Films with (10-10) faces: density of states near the Fermi level and work function

Calculations with PBE in GPAW gave density of states near the Fermi level and work function for 9 films with (10-10) faces. The results are listed below.

\begin{tabular}{lrrrr}
\hline
crystal & crystal structure & film & DOS within 0.2 eV of the Fermi level (states/eV per atom) & work function (eV) \\
\hline
TaNb2C3(10-10) & P-3m1 & 5.5 Å & 0.4 & 4.022 \\
Ru(10-10) & – & 9 Å, Ru at the surface & 1.3 & 4.733 \\
Ti3Nb(10-10) & – & 11 Å, Nb at the surface & 1.3 & 3.827 \\
RhBi(10-10) & NiAs type & 3.6 Å & 1.5 & 4.536 \\
GePb2C(10-10) & P6\_3mc & 7.1 Å & 0.5 & 4.262 \\
TiVC2(10-10) & R-3m & 5.2 Å & 0.6 & 4.082 \\
FeCo4(10-10) & – & 11 Å, Fe at the surface & 1.0 & 4.569 \\
WMoC2(10-10) & P-3m1 & 10.1 Å & 0.4 & 4.549 \\
TaCu(10-10) & R-3m & 5.7 Å & 0.9 & 4.379 \\
\hline
\end{tabular}

The mean density of states near the Fermi level is 0.5 states/eV per atom for the 4 crystals that contain carbon. It is 1.2 states/eV per atom for the rest. No clear link between the density of states near the Fermi level and the work function appears here.